The table below lists the calculated change in volume per atom and distance to the site's neighbours of 13 point defects in crystals that contain carbon. All values were obtained with PET-OMat-S+D3(BJ) in UPET 0.3.1.

| crystal | crystal structure | defect | change in volume (%) | mean distance to neighbours (Å) |
|---|---|---|---|---|
| LiCSN | P6_3mc | 25% O | -2.88 | 1.214 |
| CsCSN | Pnma | B-doped, cell of 32 atoms | 0.10 | 1.300 |
| Sr2SiCN4 | C2/m | B-doped, cell of 32 atoms | -1.22 | 1.346 |
| BaCO3 | C2/m | 16.7% B | 1.00 | 1.385 |
| C | diamond | 3.12% N | -0.37 | 1.548 |
| CaMgC2O6 | R-3 | Al-doped, cell of 40 atoms | 2.82 | 1.696 |
| Al2CS | R3m | N-doped, −3.6% biaxial strain in the (0001) plane, cell of 28 atoms | -0.49 | 1.941 |
| TiSiC2 | P3m1 | Al-doped, cell of 32 atoms | 1.03 | 2.008 |
| HfSiC2 | P3m1 | Ga-doped, cell of 36 atoms | 1.05 | 2.107 |
| SiC | P6_3mc | P-doped, cell of 32 atoms | 3.51 | 2.125 |
| Si4SnC5 | I-4m2 | In-doped, cell of 50 atoms | 0.15 | 2.165 |
| Si5SnC6 | Cm | P-doped, cell of 24 atoms | 4.66 | 2.204 |
| Ti2CO2 | I-4m2 | P-doped, cell of 25 atoms | 3.35 | 2.497 |

As a rule, though not without exceptions, the change in volume per atom rises with the distance to the site's neighbours. One departure from the rule concerns In-doped Si4SnC5 and Al-doped CaMgC2O6. Although In-doped Si4SnC5 has the larger distance to the site's neighbours (2.165 Å, compared with 1.696 Å), its change in volume per atom of 0.15 % is smaller than the 2.82 % of Al-doped CaMgC2O6.

A close match in distance to the site's neighbours does not guarantee a close match in change in volume per atom. In-doped Si4SnC5 and P-doped Si5SnC6 lie at 2.165 Å and 2.204 Å in the one, yet at 0.15 % and 4.66 % in the other. The spread in change in volume per atom is bounded by LiCSN with 25% O, at -2.88 %, and P-doped Si5SnC6, at 4.66 %.